Calculated density and density of states near the Fermi level of crystals that contain indium

Listed here are 9 crystals that contain indium together with their density and density of states near the Fermi level, as calculated in VASP at the PBE level.

| crystal | structure | density (g/cm³) | DOS within 0.2 eV of the Fermi level (states/eV per atom) |
|---|---|---|---|
| Li2In | Cmcm | 3.80 | 0.29 |
| KInCu | half-Heusler | 3.98 | 0.57 |
| LuAlIn2O6 | P4/mmm | 6.85 | 0.43 |
| In4Cu | I4/mmm | 7.36 | 0.40 |
| Zr2InCdNi | Cmmm | 7.77 | 0.63 |
| InNi | P6/mmm | 8.15 | 0.55 |
| In2AuSn | P3m1 | 8.72 | 0.49 |
| InNi3Bi | P-6m2 | 9.86 | 0.67 |
| InAg2Au | P3m1 | 11.26 | 0.24 |

Knowing the density of states near the Fermi level of a crystal in this set gives little indication of its density. The highest density of states near the Fermi level here belongs to InNi3Bi (0.67 states/eV per atom), and the lowest to InAg2Au (0.24 states/eV per atom).